## Crystals that contain molybdenum compared by density of states near the Fermi level, minimum optical phonon frequency and heat capacity at 300 K

Quantum ESPRESSO calculations at the PBEsol level gave the density of states near the Fermi level, minimum optical phonon frequency and heat capacity at 300 K of 9 crystals that contain molybdenum shown in the table.

```
crystal    structure  DOS within 0.2 eV of the Fermi level (states/eV per atom)  min. optical phonon at Γ (cm⁻¹)  isobaric heat capacity at 300 K (J/(K·mol of atoms))
MoSi2         I4/mmm                                                       0.09                           278.62                                                 21.36
VMo             Cmmm                                                       0.85                           236.85                                                 23.45
WMo             Cmmm                                                       0.54                           144.44                                                 23.92
ZrMo2    cubic Laves                                                       0.56                           170.79                                                 23.95
HfMo2    cubic Laves                                                       0.52                           141.08                                                 24.06
IrMo            Pmma                                                       0.67                           108.20                                                 24.25
AgMo3     Cu3Au type                                                       0.60                           156.26                                                 24.33
TaRuWMo        F-43m                                                       0.74                           124.56                                                 24.47
PtWMo2        P4/mmm                                                       0.80                           127.41                                                 24.68
```

The heat capacity at 300 K ranges from 21.36 J/(K·mol of atoms) for MoSi2 to 24.68 J/(K·mol of atoms) for PtWMo2. The minimum optical phonon frequency and the heat capacity at 300 K tend to change in opposite directions: crystals with a higher minimum optical phonon frequency mostly have a lower heat capacity at 300 K. This does not hold for AgMo3 and HfMo2: AgMo3 has the higher minimum optical phonon frequency of the two, 156.26 cm⁻¹ compared with 141.08 cm⁻¹, while its heat capacity at 300 K of 24.33 J/(K·mol of atoms) is higher than the 24.06 J/(K·mol of atoms) of HfMo2.